### Refractive index, maximum zone-centre phonon frequency without LO shift, minimum direct gap and minimum optical phonon frequency of crystals of two elements

I ran r2SCAN calculations in the unnamed plane-wave code for 10 crystals of two elements. The table gives their refractive index, maximum zone-centre phonon frequency without LO shift, minimum direct gap and minimum optical phonon frequency.

```
crystal	long-wavelength refractive index	max. phonon at Γ, no LO shift (cm⁻¹)	minimum direct gap (eV)	min. optical phonon at Γ (cm⁻¹)
WN2 (P-6m2)	3.639	1083.3	1.5	564.9
CdS (wurtzite)	2.324	295.3	1.6	42.4
BiO2 (C2/c)	2.507	656.4	1.7	55.8
SnO2 (rutile)	2.029	763.4	1.8	118.3
GaSe (Pnnm)	2.746	297.3	1.9	53.0
SnO2 (I4_1/amd)	1.942	748.4	2.7	153.2
LiO (P6_3/mmc)	1.696	836.2	2.8	135.5
GeO2 (Pbca)	1.984	851.6	2.9	130.8
SiO2 (Pbca)	1.790	993.0	6.9	213.6
Al2O3 (R-3c)	1.749	758.2	7.1	306.4
```

Minimum direct gap and refractive index mostly move in opposite directions. Where the minimum direct gap is larger, the refractive index is usually lower. GaSe is one case that doesn't fit. Its minimum direct gap of 1.9 eV is larger than the 1.6 eV of CdS. Its refractive index of 2.746 is higher than the 2.324 of CdS.

The minimum direct gap of Al2O3 is the largest here, 7.1 eV. The minimum direct gap of WN2 is the smallest, 1.5 eV. The 7 crystals that contain oxygen have a mean minimum direct gap of 3.7 eV. The others average 1.7 eV.